### On the distance to the site's neighbours and maximum gap near the Fermi level of point defects in crystals that contain phosphorus

This section turns to 13 point defects in crystals that contain phosphorus, whose distance to the site's neighbours and maximum gap near the Fermi level were computed with HSE06 as implemented in the unnamed plane-wave code and are listed in the table that follows.

```
crystal	crystal structure	defect	mean distance to neighbours (Å)	max. gap near the Fermi level (eV)
InP	wurtzite	12.5% Sb	2.7391	1.0
GaP	zinc blende	12.5% Bi	2.5754	1.1
Ga2In5As5P2	R3m	Cd-doped, cell of 56 atoms	2.5753	0.6
YP5	P2_1/m	Ca-doped, cell of 36 atoms	3.0326	0.5
ZnGeP2	I-42d	Se-doped, cell of 32 atoms	2.5209	1.3
MgSnAsP	I2_12_12_1	Te-doped, cell of 32 atoms	2.8312	1.4
MgPSe3	–	7.14% Si, sheet	2.2402	2.8
Zn2PN3	Cmc2_1	6.25% Hg	2.2316	3.7
MgGeP2	I-42d	6.25% Ag	2.5009	1.4
CdGeP2	I-42d	Fe-doped, cell of 32 atoms	2.4416	1.5
CuPN2	I-42d	10% Mo	1.9045	1.9
AlP	zinc blende	12.5% Br	2.9728	1.3
ZnSnP2	I-42d	Pb-doped, cell of 40 atoms	2.5883	1.5
```

On the whole, crystals with a larger maximum gap near the Fermi level tend to have a smaller distance to the site's neighbours, although the tendency is not without exceptions. An exception can be seen in Te-doped MgSnAsP compared with Cd-doped Ga2In5As5P2, since Te-doped MgSnAsP has a larger maximum gap near the Fermi level (1.4 eV as opposed to 0.6 eV) but a larger distance to the site's neighbours (2.8312 Å as opposed to 2.5753 Å). Another case runs against the trend. Although the maximum gap near the Fermi level of Pb-doped ZnSnP2 is larger than that of Se-doped ZnGeP2 (1.5 eV versus 1.3 eV), the distance to the site's neighbours of Pb-doped ZnSnP2 is larger, at 2.5883 Å compared with 2.5209 Å. Of all the crystals listed, Ca-doped YP5 shows the largest distance to the site's neighbours (3.0326 Å), while the smallest distance to the site's neighbours belongs to CuPN2 with 10% Mo (1.9045 Å).